This section looks at 15 crystals that contain phosphorus. For each of them, the Poisson's ratio, minimum optical phonon frequency, shear modulus and volume per atom were calculated with MACE-MPA-0, using MACE 0.3.16.

```
crystal,structure,Poisson's ratio,min. optical phonon at Γ (cm⁻¹),shear modulus (GPa),volume per atom (Å³)
GaInBiP,P3m1,0.3781,45.93,11,30.134
In2AsP,R-3m,0.3116,61.62,30,22.220
Ga2InAs2P,I-4m2,0.2934,60.71,31,24.589
AlIn5P6,P-4m2,0.3134,50.40,31,25.587
Ga5SbAs2P2,R3m,0.2786,39.14,33,23.637
Al4As3P,Pmm2,0.3126,91.20,38,22.659
AlGa4P5,I-4,0.2847,104.28,42,20.871
Ga7AsP6,Imm2,0.2757,58.64,42,21.248
CaMgTi2P4,P4/mmm,0.2570,-131.49,48,18.024
Al3P2N,Imm2,0.2955,158.58,54,16.741
BPO4,I-4,0.1015,207.48,61,11.070
GaOs2P,P2_1,0.3368,83.58,67,14.224
HfVP2,Imm2,0.2519,139.83,90,15.595
NbP,I4_1md,0.2712,138.67,109,15.543
OsAsP,Pmn2_1,0.2337,119.52,132,15.989
```

Looking at the volume per atom, the two ends of the range are GaInBiP with 30.134 Å³ and BPO4 with 11.070 Å³. The volume per atom and the shear modulus tend to move in opposite directions, so a larger volume per atom usually comes with a lower shear modulus.

An exception is OsAsP: its volume per atom is larger than that of BPO4 (15.989 Å³ against 11.070 Å³), yet its shear modulus is higher (132 GPa against 61 GPa). For the crystals that contain indium, 4 in total, the mean volume per atom is 25.633 Å³. For the rest it is 17.782 Å³. It is worth explaining the negative values in the phonon table. They are imaginary frequencies, and an imaginary frequency indicates that the structure is unstable in its current form.